Below are calculated values of the distance to the site's neighbours, change in volume per atom and substitution energy for 10 point defects in crystals that contain selenium. The method throughout was MACE-MPA-0+D3(BJ), run in MACE 0.3.16.

```
crystal     crystal structure                                                                defect  mean distance to neighbours (Å)  change in volume (%)  substitution energy (eV)
Zr2Hf3SeS9                 Cm                                             I-doped, cell of 30 atoms                             2.95                   3.6                       0.4
InSe                 P6_3/mmc                                            Mn-doped, cell of 32 atoms                             2.57                  -0.9                       1.0
TiSnSe4                  P3m1                                             V-doped, cell of 24 atoms                             2.56                  -0.8                       1.5
Ga4TeSe3                 P3m1  Br-doped, +2.4% biaxial strain in the (0001) plane, cell of 32 atoms                             2.64                  -0.2                       0.0
In2SeS                    R3m                                            Cl-doped, cell of 28 atoms                             2.68                  -0.7                      -0.7
Al4Te2SeS                P3m1                                            Sn-doped, cell of 32 atoms                             2.65                   1.4                       0.7
W2SeS3                   P3m1                                            In-doped, cell of 24 atoms                             2.58                   3.7                       3.8
Hg2TeSe                   R3m                                            Cu-doped, cell of 28 atoms                             2.49                  -3.1                       0.2
W2Mo2SeS7                P3m1                                            Bi-doped, cell of 48 atoms                             2.86                   0.7                       1.6
ZrHf3Se3S5                 Pm                                            Cl-doped, cell of 24 atoms                             2.64                   0.8                      -0.4
```

Substitution energy and change in volume per atom do not appear to be connected in any clear way across these crystals. Neutral defects throughout. The energies assume atoms are exchanged with the pure elements.